## Computed longitudinal speed of sound, Young's modulus and Poisson's ratio for crystals that contain tellurium

This table lists the longitudinal speed of sound, Young's modulus and Poisson's ratio of 18 crystals that contain tellurium, calculated with LDA in Quantum ESPRESSO.

```
crystal               longitudinal speed of sound (km/s)  Young's modulus (GPa)  Poisson's ratio
Cs2Te (antifluorite)                                2.13                  10.71           0.3670
BeCd2Te2Se (P3m1)                                   3.47                  38.06           0.3744
HgTe (wurtzite)                                     2.86                  38.87           0.3636
Cd2TeSe (P3m1)                                      3.43                  39.26           0.3717
CdTe (wurtzite)                                     3.31                  39.86           0.3568
MgCd2Te2Se (P3m1)                                   3.53                  40.46           0.3535
ZnCd2Te2Se (P3m1)                                   3.48                  43.81           0.3544
ZnCd2HgTe4 (P-4m2)                                  3.30                  45.25           0.3468
ZnHg2Te3 (I-4m2)                                    3.12                  46.01           0.3475
GaInCdTe4 (I-4)                                     3.14                  47.88           0.2742
BaTe (rock salt)                                    3.36                  48.78           0.2713
TeSe5 (C2)                                          3.47                  60.18           0.2465
HgTe (rock salt)                                    3.06                  61.09           0.3489
ZnTe (wurtzite)                                     3.91                  66.53           0.3038
ZnTe (zinc blende)                                  3.93                  67.92           0.3020
SnPb3Te4 (Pm-3m)                                    3.33                  75.95           0.2473
La4PTe3 (Pm-3m)                                     4.18                  86.19           0.2976
Be2TeS (P-4m2)                                      5.96                 131.24           0.2237
```

The Poisson's ratio and the Young's modulus mostly move in opposite directions, so a higher Poisson's ratio usually means a lower Young's modulus. Not every pair fits. The Poisson's ratio of La4PTe3 is higher than that of TeSe5 (0.2976 against 0.2465), and still the Young's modulus of La4PTe3 is higher (86.19 GPa against 60.18 GPa). Here the Young's modulus falls steadily as one element moves down its group: ZnTe (wurtzite) 66.53 GPa, CdTe 39.86 GPa, HgTe (wurtzite) 38.87 GPa.